Using VASP, r2SCAN calculations were carried out for 9 crystals that contain caesium. The table holds their calculated maximum atomic spin moment and band gap on the k-point mesh. Structure relaxation had been done earlier with PBE+U. Gaps under 0.1 eV are given as zero. The mean atomic masses were derived from the formulas alone.

```
crystal	mean atomic mass (u)	max. spin moment of an atom (μB)	gap on the k-point mesh (eV)
CsMn2F5 (Imma)	42	4.6	1.29
Cs2FeCu3O4 (Ibam)	58	3.8	0.31
Cs2TiFe3F12 (C2/m)	39	3.8	0.11
Cs2KMnF6 (I4/mmm)	47	3.7	0.97
CsCr3F10 (Fm-3m)	34	3.1	0.00
CsCrBeF6 (P2_1/m)	34	2.9	2.46
CsBa2Co2F9 (R3m)	50	2.7	1.95
Cs4Ni2O5 (C2/c)	66	1.8	1.32
Cs2RbNi2F7 (I4/mmm)	50	1.7	3.13
```

- Where the maximum atomic spin moment was larger, the band gap on the k-point mesh was usually smaller.
- CsMn2F5 and CsCr3F10 went against this tendency. CsMn2F5 had the larger maximum atomic spin moment (4.6 μB against 3.1 μB), yet its band gap on the k-point mesh (1.29 eV) was larger than that of CsCr3F10 (0.00 eV).
- Of all entries, Cs2RbNi2F7 gave the largest band gap on the k-point mesh (3.13 eV) and CsCr3F10 the smallest (0.00 eV).